## Table of defect formation energy and density of states near the Fermi level for point defects in crystals that contain palladium

For 13 point defects in crystals that contain palladium, the defect formation energy and density of states near the Fermi level given here come from PBE calculations run in CP2K.

| crystal | crystal structure | defect | defect formation energy (eV) | DOS within 0.4 eV of the Fermi level (states/eV per atom) |
|---|---|---|---|---|
| Li3Al2Pd3 | Pmm2 | O interstitial, cell of 33 atoms | −4.52 | 0.4 |
| PdPt2IrSi4 | Pm | Ir-on-Pt antisite (next to 2 Pd, 2 Pt and 6 Si), cell of 32 atoms | −0.04 | 0.2 |
| Pd3Pb2As | R-3m | Pd-on-Pb antisite, cell of 24 atoms | 0.09 | 0.5 |
| PdPtGe | Pm | Pt vacancy (site 2 of 3), cell of 26 atoms | 0.34 | 0.3 |
| NiPdSi2 | P2_1/m | Pd interstitial, cell of 33 atoms | 0.42 | 0.3 |
| SrPd2As2 | P4/nmm | Pd-on-As antisite (5-fold site), cell of 30 atoms | 1.46 | 0.5 |
| Li4Ga2PdPt | R3m | Ga vacancy (8-fold site), cell of 31 atoms | 1.83 | 0.4 |
| MnPd | P4/mmm | Mn-on-Pd antisite, cell of 32 atoms | 2.04 | 0.5 |
| Pd2BiSb | P-6m2 | Sb interstitial, cell of 33 atoms | 2.19 | 0.5 |
| Pd6Si2Ge | P3 | N interstitial, cell of 28 atoms | 2.32 | 0.3 |
| CrPdO2 | R-3m | C interstitial, cell of 29 atoms | 2.77 | 0.3 |
| PdAs2 | Pa-3 | Pd interstitial, cell of 25 atoms | 2.83 | 0.4 |
| Ni2PdPtSi4 | Pm | Si-on-Pt antisite, cell of 32 atoms | 3.00 | 0.4 |

The table gives no sign of a systematic relation between defect formation energy and density of states near the Fermi level. The defect formation energies span −4.52 eV (the O interstitial in Li3Al2Pd3) to 3.00 eV (the Si-on-Pt antisite in Ni2PdPtSi4).

The defects are neutral, and their energies are for atoms exchanged with the pure elements.